# Crystals that contain aluminium: calculated formation energy, density and volume per atom

Table 1 gives calculated values of formation energy, density and volume per atom for 12 crystals that contain aluminium. The calculations used PBE and were run in the unnamed plane-wave code. The mean atomic mass is not a calculated result. It follows directly from the chemical formula.

```
crystal           structure  formation energy (eV/atom)  density (g/cm³)  mean atomic mass (u)  volume per atom (Å³)
AlGaIn2AsP3              Cm                     -0.3520              4.3                  61.8                24.134
Al2In4As5P               P1                     -0.3239              4.7                  76.6                26.789
AlAgSe2               I-42d                     -0.6212              4.8                  73.2                25.264
AlGaInBSb4               Cm                      0.1387              5.2                  88.7                28.369
AlGa4N5               I-4m2                     -0.6193              5.4                  37.6                11.535
ScAlGa2In4N8             C2                     -0.3797              5.8                  48.9                13.963
AlInO3                   R3                     -2.1627              5.8                  38.0                10.816
AlIn3            Cu3Au type                      0.1233              6.2                  92.9                25.023
Al3RhRu2               Pmmm                     -0.8122              7.9                  64.3                13.520
NbAlPb2O6              Amm2                     -2.0951              8.3                  63.0                12.624
HfAl2PbO6            P4/mmm                     -2.4416              8.5                  53.6                10.430
Al12Ni2Rh6Ir3Ru        Fmm2                     -0.9387              9.0                  72.3                13.364
```

Of the crystals listed, AlGaInBSb4 has the largest volume per atom, at 28.369 Å³. The smallest volume per atom belongs to HfAl2PbO6, at 10.430 Å³. The data show a tendency for the formation energy and the volume per atom to move together. A crystal with a higher formation energy mostly has a larger volume per atom. One exception concerns AlGaIn2AsP3 and AlAgSe2. Of the two, AlGaIn2AsP3 has the higher formation energy, at -0.3520 eV/atom compared with -0.6212 eV/atom. Its volume per atom of 24.134 Å³ is nevertheless smaller than the 25.264 Å³ found for AlAgSe2. The formation energy is almost identical for AlAgSe2 (-0.6212 eV/atom) and AlGa4N5 (-0.6193 eV/atom). The volume per atom, by contrast, is 25.264 Å³ for AlAgSe2 and 11.535 Å³ for AlGa4N5.

The densities here are likely slightly too low. PBE usually gives volumes a little larger than measured. Such results say nothing about whether each crystal can actually be made. Some of the crystals have so far been described only on paper.